**Table of density, mean nearest-neighbour distance and density of states near the Fermi level for crystals that contain rhodium**

This table contains calculated values of the density, mean nearest-neighbour distance and density of states near the Fermi level for 14 crystals that contain rhodium. The calculations were made with HSE06 in the unnamed code.

\begin{tabular}{lrrr}
\hline
crystal & density (g/cm³) & mean nearest-neighbour distance (Å) & DOS within 0.2 eV of the Fermi level (states/eV per atom) \\
\hline
PtRh (P4/mmm) & 17.32 & 2.720 & 1.25 \\
Ta3Rh (Pm-3n) & 15.88 & 2.641 & 0.27 \\
TaPd3Rh5 (Imm2) & 13.14 & 2.682 & 0.72 \\
Rh5Mo (P-62m) & 12.37 & 2.657 & 0.69 \\
RhIrMo6 (Pm-3) & 12.03 & 2.533 & 0.80 \\
Al2RhIr (Heusler) & 10.98 & 2.579 & 0.21 \\
VRh (CsCl type) & 9.06 & 2.636 & 0.53 \\
Cr3Rh (Pm-3n) & 9.03 & 2.351 & 0.79 \\
PdRhO2 (R-3m) & 8.43 & 1.991 & 0.09 \\
Al3Rh2Ru (P4/mmm) & 8.20 & 2.548 & 0.18 \\
NbAl5Rh4 (P4/mmm) & 7.71 & 2.589 & 0.23 \\
Al2NiRh (Heusler) & 7.13 & 2.536 & 0.48 \\
Al3Ni2Rh (P-3m1) & 6.77 & 2.503 & 0.42 \\
Al3Rh2 (P-3m1) & 6.28 & 2.500 & 0.48 \\
\hline
\end{tabular}

PtRh has the largest mean nearest-neighbour distance of the table, 2.720 Å, and PdRhO2 the smallest, 1.991 Å. Crystals with a higher density tend to have a larger mean nearest-neighbour distance as well. This does not hold for RhIrMo6 and NbAl5Rh4. The density of RhIrMo6 is higher, 12.03 g/cm³ against 7.71 g/cm³, while its mean nearest-neighbour distance is smaller, 2.533 Å against 2.589 Å.